## Gap between filled and empty levels and distance to the site's neighbours computed for sulfur-doped crystals that contain selenium

The table below lists the gap between filled and empty levels and distance to the site's neighbours of 10 sulfur-doped crystals that contain selenium, calculated with PBEsol in VASP 6.6.1.

```
crystal   crystal structure                            defect  gap between filled and empty levels (eV)  mean distance to neighbours (Å)
PtSe2                     –  S-doped, sheet, cell of 36 atoms                                      1.41                             2.39
Ca2TeSe              P4/mmm         S-doped, cell of 32 atoms                                      1.39                             2.97
MgSc2Se4           I4_1/amd         S-doped, cell of 28 atoms                                      1.00                             2.56
Y2CdSe4            I4_1/amd         S-doped, cell of 28 atoms                                      0.50                             2.69
Se                   P3_121         S-doped, cell of 27 atoms                                      0.36                             2.28
BaCu2Se2             I4/mmm         S-doped, cell of 25 atoms                                      0.28                             2.35
Pt4TeSe7                  –  S-doped, sheet, cell of 24 atoms                                      0.14                             2.41
PbSe              rock salt         S-doped, cell of 32 atoms                                      0.14                             3.00
Sn3Te2Se              P-3m1         S-doped, cell of 24 atoms                                      0.00                             2.94
HfTeSe                    –  S-doped, sheet, cell of 36 atoms                                      0.00                             2.51
```

Plotting the gap between filled and empty levels against the distance to the site's neighbours for these entries gives no recognizable trend. The distance to the site's neighbours hardly separates S-doped PtSe2 (2.39 Å) from S-doped Pt4TeSe7 (2.41 Å). The gap between filled and empty levels does: 1.41 eV against 0.14 eV.